This entry collects density, maximum zone-centre phonon frequency without LO shift, bulk modulus and Poisson's ratio for 6 crystals that contain hafnium. None of the values is measured: I calculated all of them in the chgnet package with CHGNet 0.3.0.

```
crystal           density (g/cm³)  max. phonon at Γ, no LO shift (cm⁻¹)  bulk modulus (GPa)  Poisson's ratio
HfC (rock salt)            12.583                                   147              237.68            0.333
HfVO4 (Pmn2_1)              6.237                                   588              140.59            0.402
ZrHfGeO6 (P3m1)             7.628                                   606              243.24            0.374
HfTi2NbO8 (Cmmm)            5.894                                   644              180.82            0.340
HfGeO4 (I-4m2)              6.915                                   669              184.56            0.422
HfO2 (rutile)               9.158                                   763              215.76            0.327
```

Where one crystal has a higher density than another, its bulk modulus is usually higher too. The tendency does not hold for HfC and ZrHfGeO6: with 12.583 g/cm³ the density of HfC is higher than the 7.628 g/cm³ of ZrHfGeO6, while the bulk modulus of HfC, 237.68 GPa, is lower than that of ZrHfGeO6, 243.24 GPa. I find the highest bulk modulus for ZrHfGeO6 and the lowest for HfVO4, at 243.24 GPa and 140.59 GPa respectively.